The table below lists the calculated maximum shift of a host atom, outward shift of the neighbours and defect formation energy of 9 oxygen vacancies, obtained with SevenNet-l3i5 in SevenNet.

```json
[
  {"crystal": "SnSiO4", "crystal structure": "P-42_1m", "defect": "O vacancy (next to 2 Si and 1 Sn), cell of 23 atoms", "max. shift of a host atom (Å)": 0.588, "mean outward shift of neighbours (Å)": 0.007, "defect formation energy (eV)": 3.79},
  {"crystal": "La2Ti2O7", "crystal structure": "Cmc2_1", "defect": "O vacancy (site 3 of 7), cell of 43 atoms", "max. shift of a host atom (Å)": 0.511, "mean outward shift of neighbours (Å)": 0.078, "defect formation energy (eV)": 5.10},
  {"crystal": "HfTiPb2O6", "crystal structure": "P4mm", "defect": "O vacancy (next to 1 Hf and 1 Ti), cell of 29 atoms", "max. shift of a host atom (Å)": 0.498, "mean outward shift of neighbours (Å)": 0.100, "defect formation energy (eV)": 5.34},
  {"crystal": "LuGaO3", "crystal structure": "C2/m", "defect": "O vacancy (site 2 of 3), cell of 29 atoms", "max. shift of a host atom (Å)": 0.435, "mean outward shift of neighbours (Å)": -0.429, "defect formation energy (eV)": 5.53},
  {"crystal": "Ti3NbO8", "crystal structure": "Cmmm", "defect": "O vacancy (site 3 of 3), cell of 23 atoms", "max. shift of a host atom (Å)": 0.359, "mean outward shift of neighbours (Å)": 0.267, "defect formation energy (eV)": 4.99},
  {"crystal": "SrTiO3", "crystal structure": "Amm2", "defect": "O vacancy (site 1 of 2), cell of 39 atoms", "max. shift of a host atom (Å)": 0.295, "mean outward shift of neighbours (Å)": 0.097, "defect formation energy (eV)": 4.93},
  {"crystal": "ScGaO3", "crystal structure": "Cm", "defect": "O vacancy (next to 1 Ga and 2 Sc), cell of 29 atoms", "max. shift of a host atom (Å)": 0.293, "mean outward shift of neighbours (Å)": -0.168, "defect formation energy (eV)": 5.69},
  {"crystal": "La3YO6", "crystal structure": "P3m1", "defect": "O vacancy (site 4 of 6), cell of 29 atoms", "max. shift of a host atom (Å)": 0.236, "mean outward shift of neighbours (Å)": 0.052, "defect formation energy (eV)": 6.59},
  {"crystal": "Sr2ZrTiO6", "crystal structure": "I4/m", "defect": "O vacancy (4-fold site), cell of 29 atoms", "max. shift of a host atom (Å)": 0.211, "mean outward shift of neighbours (Å)": 0.045, "defect formation energy (eV)": 5.87}
]
```

Reading down the column, the O vacancy in La3YO6 has the highest defect formation energy, 6.59 eV, and the O vacancy in SnSiO4 the lowest, 3.79 eV. If the rows are compared pairwise, the one with the larger maximum shift of a host atom usually has the lower defect formation energy. The O vacancy in HfTiPb2O6 runs against this trend. Its maximum shift of a host atom is larger than that of the O vacancy in SrTiO3 (0.498 Å against 0.295 Å), yet its defect formation energy is higher (5.34 eV against 4.93 eV). All defects here are neutral. Their energies refer to atoms exchanged with the pure elements.